**Calculated ionisation energy and minimum direct gap for sheets that contain copper**

Below, the ionisation energy and minimum direct gap are listed for 7 sheets that contain copper. These values were obtained from calculations with PBE+D3(BJ) in VASP.

| crystal | form | ionisation energy (eV) | minimum direct gap (eV) |
|---|---|---|---|
| InCuTe2 | 2 layers | 4.4 | 0.4 |
| AlCuI4 | 2 layers | 4.7 | 0.8 |
| CuTe2Cl | single layer | 5.0 | 1.1 |
| InCuP2Se6 | single layer | 5.0 | 0.6 |
| LiCuBr2 | single layer | 5.5 | 2.4 |
| CuCl | 4 layers | 5.8 | 2.3 |
| CuAuO4F2 | single layer | 7.0 | 1.1 |

Where the minimum direct gap is larger, the ionisation energy is mostly higher too. Against this tendency, LiCuBr2 has a larger minimum direct gap than CuAuO4F2 (2.4 eV against 1.1 eV) and still a lower ionisation energy (5.5 eV against 7.0 eV). The minimum direct gap is largest for LiCuBr2 (2.4 eV) and smallest for InCuTe2 (0.4 eV).